## Point defects in crystals that contain lithium: change in volume per atom and distance to the site's neighbours

For this report I calculated the change in volume per atom and distance to the site's neighbours of 7 point defects in crystals that contain lithium, using CHGNet 0.3.0 in the chgnet package, and the results are gathered in the table below.

```
crystal,crystal structure,defect,change in volume (%),mean distance to neighbours (Å)
Li3NbO4,I-43m,"P-doped, cell of 32 atoms",5.383,2.49
LiGe2N3,Cmc2_1,"Sb-doped, cell of 36 atoms",2.049,2.03
Li2CuO2,Immm,10% F,1.235,2.06
LiNbO3,R3c,25% Ru,0.642,2.15
Li3Cu2O4,C2/m,16.7% Ni,-0.632,1.88
Li2HfWO6,R3,"V-doped, cell of 40 atoms",-1.535,2.02
LiTeH,Pmc2_1,25% P,-11.860,1.45
```

Looking at the distance to the site's neighbours, the two ends of the range are P-doped Li3NbO4 at 2.49 Å and LiTeH with 25% P at 1.45 Å. The data suggest that the change in volume per atom tends to increase with the distance to the site's neighbours, even if not every crystal follows this. One exception concerns LiNbO3 with 25% Ru and Sb-doped LiGe2N3. The distance to the site's neighbours is larger for LiNbO3 with 25% Ru (2.15 Å) than for Sb-doped LiGe2N3 (2.03 Å), while the change in volume per atom of LiNbO3 with 25% Ru, at 0.642 %, is smaller than that of Sb-doped LiGe2N3, at 2.049 %.